The shear modulus, formation energy and Poisson's ratio of crystals of space group Cm that contain arsenic

For 12 crystals of space group Cm that contain arsenic we have calculated the shear modulus, formation energy and Poisson's ratio with PET-OMat-S+D3(BJ), using UPET 0.3.1, and the results are collected in the following table.

| crystal | shear modulus (GPa) | formation energy (eV/atom) | Poisson's ratio |
|---|---|---|---|
| Al5As4P | 40.26 | −0.44 | 0.2734 |
| AlGa2In2AsP4 | 38.56 | −0.32 | 0.2728 |
| Ga5As4P | 39.92 | −0.31 | 0.2555 |
| Al5Ga3Sb2As6 | 36.69 | −0.28 | 0.2632 |
| AlIn4AsP4 | 32.29 | −0.25 | 0.2898 |
| GaIn4AsP4 | 32.29 | −0.21 | 0.2853 |
| Ga3InSbAs3 | 31.87 | −0.19 | 0.2674 |
| In2AsP | 27.95 | −0.17 | 0.2950 |
| In5As4P | 26.29 | −0.17 | 0.2956 |
| GaIn4Sb3As2 | 22.44 | −0.09 | 0.2953 |
| Al3In3Bi3As2P | 24.03 | −0.02 | 0.2882 |
| GaAsP2 | 40.54 | −0.02 | 0.2046 |

Crystals with a higher shear modulus tend to have a lower Poisson's ratio, though the rule is not without exceptions. Compare Al5As4P with Al5Ga3Sb2As6. The shear modulus is 40.26 GPa for Al5As4P and 36.69 GPa for Al5Ga3Sb2As6, so that of Al5As4P is higher. Even so, the Poisson's ratio of Al5As4P, 0.2734, is higher than that of Al5Ga3Sb2As6, 0.2632.

The 8 crystals that contain indium have a mean Poisson's ratio of 0.2862, the others one of 0.2492. The highest Poisson's ratio in the table belongs to In5As4P (0.2956), the lowest to GaAsP2 (0.2046). In shear modulus, Al5As4P and GaAsP2 are almost alike, at 40.26 GPa and 40.54 GPa. In Poisson's ratio they are not: Al5As4P has 0.2734, GaAsP2 has 0.2046.

Whether all of these crystals can be made is not something a calculation of this kind can show, and some are known only on paper.